### Calculated minimum direct gaps of crystals that contain fluorine

Calculations with GLLB-SC, carried out in GPAW, give the minimum direct gaps of the 8 crystals that contain fluorine listed below. The crystal structures had been relaxed beforehand with rev-vdW-DF2. As for the mean atomic mass, it follows from the formula rather than from the calculations.

```
crystal,minimum direct gap (eV),mean atomic mass (u)
PbIF (P4/nmm),3.4,117.7
TlF (Pbcm),5.3,111.7
PtAsF (P3m1),2.1,96.3
SnF2 (P2_12_12_1),5.8,52.2
GeF2 (fluorite),6.4,36.9
GeF2 (rutile),5.0,36.9
MgGeF4 (Pmn2_1),6.9,28.8
HF (Cmc2_1),14.1,10.0
```

A tendency can be seen for the mean atomic mass to be lower in crystals whose minimum direct gap is larger. Compared with GeF2 (rutile), SnF2 has the larger minimum direct gap (5.8 eV against 5.0 eV). Even so, its mean atomic mass is higher: 52.2 u against 36.9 u. With 14.1 eV, HF shows the largest minimum direct gap of the set, whereas PtAsF, at 2.1 eV, shows the smallest minimum direct gap.